The following 6 crystals of space group Pm that contain nitrogen are shown with electronic permittivity and volume per atom. The calculations used PBE and were run in VASP. Unlike the other values, the mean atomic mass follows directly from the formula.

\begin{tabular}{lrrr}
\hline
crystal & electronic relative permittivity & mean atomic mass (u) & volume per atom (Å³) \\
\hline
AlGaInBN4 & 6.27 & 34.8 & 10.752 \\
Sc2AlGaN4 & 6.13 & 30.3 & 12.767 \\
Al7InN8 & 4.90 & 26.0 & 11.245 \\
Al7GaN8 & 4.69 & 23.2 & 10.772 \\
AlGaB2N4 & 5.20 & 21.8 & 8.562 \\
ScAl7N8 & 4.90 & 21.6 & 11.100 \\
\hline
\end{tabular}

No clear link between mean atomic mass and volume per atom appears in these data. The mean atomic mass of AlGaB2N4 (21.8 u) is close to that of ScAl7N8 (21.6 u). The volume per atom, though, is 8.562 Å³ for AlGaB2N4 and 11.100 Å³ for ScAl7N8.

Measured volumes are usually slightly smaller than those from PBE. Measured densities are correspondingly slightly higher.